### Calculated maximum atomic spin moment and mean nearest-neighbour distance of films with (11-20) faces

This step of the workflow collects the maximum atomic spin moment and mean nearest-neighbour distance of 6 films with (11-20) faces, each calculated with LDA using Quantum ESPRESSO.

| crystal | crystal structure | film | max. spin moment of an atom (μB) | mean nearest-neighbour distance (Å) |
|---|---|---|---|---|
| TiClF(11-20) | P6_3/mmc | 4.0 Å | 0.7 | 2.081 |
| NiPd(11-20) | R-3m | 3.9 Å | 0.9 | 2.440 |
| CoIrRu(11-20) | P3m1 | 3.9 Å | 1.4 | 2.395 |
| Co2Pd(11-20) | CdI2 type | 6.4 Å | 1.9 | 2.362 |
| MnBi(11-20) | NiAs type | 4.1 Å | 3.1 | 2.663 |
| MnCdTe2(11-20) | P-3m1 | 8.1 Å | 4.2 | 2.790 |

The two ends of the maximum atomic spin moment column are MnCdTe2(11-20), whose value of 4.2 μB is the largest, and TiClF(11-20), whose value of 0.7 μB is the smallest. Across most of the table, the crystals with a larger maximum atomic spin moment are also the ones with a larger mean nearest-neighbour distance. One exception is Co2Pd(11-20) compared with NiPd(11-20): its maximum atomic spin moment is larger, 1.9 μB against 0.9 μB, but its mean nearest-neighbour distance of 2.362 Å is smaller than the 2.440 Å of NiPd(11-20).